### Computed maximum atomic spin moments for crystals of space group C2/m

Using Quantum ESPRESSO at the PBEsol level, I obtained the maximum atomic spin moments of 18 crystals of space group C2/m, as listed below. The column of mean atomic mass needs no calculation, since the formula determines it.

| crystal | max. spin moment of an atom (μB) | mean atomic mass (u) |
|---|---|---|
| ZrTi2NbO8 | 0.1 | 34 |
| Na3TiCo2O6 | 0.4 | 28 |
| LaCoP3 | 0.4 | 58 |
| LiCo3O6 | 0.5 | 28 |
| CoIr2Ru3 | 0.9 | 124 |
| NbV3O8 | 1.0 | 31 |
| NaVO2 | 1.2 | 26 |
| Hf2CrN3 | 1.3 | 75 |
| Ca2LaRuO6 | 1.5 | 42 |
| Co7Cu | 1.7 | 60 |
| Co5Ru | 1.8 | 66 |
| V2TeSe | 1.9 | 77 |
| Mg2Mn3O8 | 2.4 | 26 |
| Li3NbCo2O6 | 2.5 | 27 |
| Mn3Cd3O8 | 3.1 | 45 |
| FeH4Cl2O2 | 3.3 | 18 |
| V2Mn2O7 | 3.7 | 29 |
| Ca3MnO4 | 4.2 | 30 |

- The maximum atomic spin moment is largest for Ca3MnO4, with 4.2 μB, and smallest for ZrTi2NbO8, with 0.1 μB.
- Knowing the maximum atomic spin moment of a crystal in this table tells me little about its mean atomic mass.
- Averaged over the 4 crystals that contain manganese, the maximum atomic spin moment is 3.4 μB. The remaining crystals average 1.3 μB.